The table lists band gap and energy above the bulk for 7 sheets that contain cadmium, calculated with rev-vdW-DF2 in VASP 6.6.1.

| crystal | form | band gap (eV) | energy above the bulk (J/m²) |
|---|---|---|---|
| TiCdNiTe4 | 2 layers | 0.00 | 0.406 |
| CdSn5O6 | single layer | 1.46 | 0.439 |
| CdFeCl4 | single layer | 0.00 | 0.210 |
| CdSnSeS | single layer | 0.99 | 0.314 |
| CdH2O2 | 2 layers | 1.90 | 0.484 |
| CdSiTe2Se | 2 layers | 0.00 | 0.335 |
| CdPbO2 | 2 layers | 1.18 | 0.351 |

Crystals with a larger band gap mostly have a higher energy above the bulk as well. Compare CdSnSeS (band gap 0.99 eV, energy above the bulk 0.314 J/m²) with TiCdNiTe4 (band gap 0.00 eV, energy above the bulk 0.406 J/m²). Here the crystal with the larger band gap has the lower energy above the bulk. Of the crystals in the table, 3 contain oxygen. Their mean band gap is 1.51 eV, compared with 0.25 eV for the others.